The maximum atomic spin moment and band gap shown for the following 11 crystals that contain magnesium were obtained by calculation, with HSE06 as the method and VASP as the code. Structural relaxation was done beforehand, with PBE. The mean atomic mass in the table follows from the chemical formula alone.

```
crystal   structure  max. spin moment of an atom (μB)  band gap (eV)  mean atomic mass (u)
MgMn3F8        Immm                               4.7            4.9                 28.43
MgMnF4         Cmmm                               4.6            5.2                 25.87
MgMnS2           Cm                               4.5            2.3                 35.84
MgMnS2         C2/m                               4.5            3.0                 35.84
K2MgCrF6     I4/mmm                               3.7            4.4                 26.85
MgFeS2O8       C2/m                               3.7            4.3                 22.69
MgCr4Te8       R-3m                               3.4            0.0                 96.39
MgCr4Se8        R3m                               3.2            0.0                 66.47
MgCr4S8         R3m                               3.1            0.0                 37.60
MgNiO2         P3m1                               1.7            4.2                 28.75
MgRuO3          R3c                               1.5            0.0                 34.67
```

As a rule, the maximum atomic spin moment is larger where the band gap is larger, though the trend is not strict. The trend does not hold for MgNiO2 and MgCr4Te8. Although MgNiO2 has a larger band gap (4.2 eV versus 0.0 eV), its maximum atomic spin moment is smaller, at 1.7 μB compared with 3.4 μB. On average, the maximum atomic spin moment is 4.6 μB for the 4 crystals that contain manganese, and 2.9 μB for the rest. The maximum atomic spin moment ranges from 1.5 μB for MgRuO3 to 4.7 μB for MgMn3F8.